### Elastic constant C44, elastic constant C13, mean nearest-neighbour distance and elastic constant C11 of crystals that contain sulfur

Here we collect 16 crystals that contain sulfur. For each, the elastic constant C44, elastic constant C13, mean nearest-neighbour distance and elastic constant C11 were calculated with Stillinger-Weber, using LAMMPS 22 Jul 2025.

```
crystal     structure  C44 (GPa)  C13 (GPa)  mean nearest-neighbour distance (Å)  C11 (GPa)
ZnS          wurtzite         20       63.2                                2.341        111
Zn5Hg2SeS6        R3m         23       62.2                                2.379        117
Zn3TeS2            R3         30       58.1                                2.414        156
CdS          wurtzite         39       30.0                                2.527        119
Hg6SeS5         P-4m2         28       53.7                                2.546         99
Hg8Se3S5         P3m1         20       43.7                                2.553         93
Cd6TeSeS4          R3         32       30.1                                2.557        105
Hg5Se2S3          R3m         20       43.4                                2.559         92
Cd6Te2SeS3       P3m1         28       30.6                                2.585         88
Cd2TeS           P3m1         26       29.9                                2.599         81
Cd5Te2SeS2        R3m         26       30.1                                2.613         84
Hg2TeS          P-4m2         22       44.9                                2.616         69
Cd8Te3Se4S       P3m1         25       29.2                                2.624         84
Hg8Te4Se3S       P3m1         15       34.6                                2.646         69
Cd4Te2SeS        P3m1         24       29.4                                2.647         81
Hg6Te5S         P-4m2         19       38.1                                2.738         68
```

The largest mean nearest-neighbour distance in the table belongs to Hg6Te5S (2.738 Å). The smallest mean nearest-neighbour distance belongs to ZnS (2.341 Å). Crystals with a higher elastic constant C11 mostly have a smaller mean nearest-neighbour distance, although this is a tendency rather than a strict rule. Compare Zn3TeS2 with ZnS. Although the elastic constant C11 of Zn3TeS2 (156 GPa) is higher than that of ZnS (111 GPa), the mean nearest-neighbour distance of Zn3TeS2 (2.414 Å) is larger than that of ZnS (2.341 Å).